Using PBE in VASP, I worked out the maximum atomic spin moment, maximum gap near the Fermi level and defect formation energy for 13 fluorine interstitials, and these calculated values make up the table below.

| crystal | crystal structure | defect | max. spin moment of an atom (μB) | max. gap near the Fermi level (eV) | defect formation energy (eV) |
|---|---|---|---|---|---|
| SnO2 | P4_2/nmc | F interstitial, cell of 25 atoms | 0.13 | 0.49 | 1.274 |
| SiGe3O8 | P2 | F interstitial, cell of 25 atoms | 0.50 | 0.84 | 3.774 |
| Ge3N4 | I-43d | F interstitial, cell of 29 atoms | 0.09 | 1.37 | 1.140 |
| CeO2 | fluorite | F interstitial, cell of 25 atoms | 0.07 | 1.71 | 0.138 |
| AgHF2 | R-3m | F interstitial, cell of 53 atoms | 0.09 | 1.76 | -0.973 |
| CaH2 | Pnma | F interstitial, cell of 25 atoms | 0.07 | 1.95 | -3.112 |
| AlInO3 | R3c | F interstitial, cell of 41 atoms | 0.15 | 2.17 | 2.193 |
| AlGaF6 | R-3 | F interstitial, cell of 33 atoms | 0.68 | 3.69 | 1.585 |
| TiSi2O6 | C222 | F interstitial, cell of 37 atoms | 0.23 | 3.76 | -0.054 |
| Si2GeO6 | C2 | F interstitial, cell of 37 atoms | 0.42 | 3.98 | 0.514 |
| Hf3GeO8 | P-43m | F interstitial, cell of 25 atoms | 0.10 | 4.18 | 0.925 |
| MgF2 | Imma | F interstitial, cell of 25 atoms | 0.45 | 5.84 | 0.218 |
| AlF3 | R-3c | F interstitial, cell of 33 atoms | 0.69 | 6.71 | 6.521 |

- The data suggest that the maximum atomic spin moment tends to increase with the defect formation energy, even if not every crystal follows this.
- The F interstitial in Ge3N4 goes against this. Its defect formation energy is higher than that of the F interstitial in TiSi2O6 (1.140 eV against -0.054 eV), yet its maximum atomic spin moment is smaller (0.09 μB against 0.23 μB).
- The F interstitial in AlF3 comes out with the highest defect formation energy in the table, 6.521 eV, whilst the F interstitial in CaH2 has the lowest defect formation energy, -3.112 eV.
- For the 3 crystals that contain aluminium, the average defect formation energy comes to 3.433 eV, against 0.384 eV for the remaining crystals.

Each defect is neutral, and its energy is calculated for atoms exchanged with the pure elements.